Computed density, mean nearest-neighbour distance and minimum direct gap of crystals of two elements

This entry collects density, mean nearest-neighbour distance and minimum direct gap of 9 crystals of two elements, each obtained with PBE in GPAW 26.7.0.

\begin{tabular}{lrrrr}
\hline
crystal & structure & density (g/cm³) & mean nearest-neighbour distance (Å) & minimum direct gap (eV) \\
\hline
ZnSe & P6\_422 & 5.6 & 2.52 & 0.53 \\
LiCl & wurtzite & 1.7 & 2.39 & 5.92 \\
RuP2 & Pnnm & 6.1 & 2.29 & 0.93 \\
SnF2 & P4\_12\_12 & 4.4 & 2.11 & 3.83 \\
Li3Sb & Fm-3m & 3.4 & 2.84 & 2.27 \\
WO3 & R-3c & 6.9 & 1.91 & 0.43 \\
RhF3 & R-3c & 5.3 & 2.02 & 0.88 \\
ZnSe & P4\_2/mnm & 4.8 & 2.46 & 1.30 \\
BSb & zinc blende & 6.0 & 2.28 & 2.52 \\
\hline
\end{tabular}

Among these crystals, the largest minimum direct gap belongs to LiCl and the smallest minimum direct gap to WO3. Where the minimum direct gap is larger, the density is mostly lower. Compare RuP2 with ZnSe (P6_422): the minimum direct gap is 0.93 eV against 0.53 eV, while the density is 6.1 g/cm³ against 5.6 g/cm³, so the density of RuP2 is higher despite its larger minimum direct gap. The comparison of BSb with RhF3 gives one more exception. Although BSb has the larger minimum direct gap of the two, 2.52 eV against 0.88 eV, its density of 6.0 g/cm³ is higher than the 5.3 g/cm³ found for RhF3.

Volumes from PBE are usually a little larger than measured ones, which makes the densities slightly too low.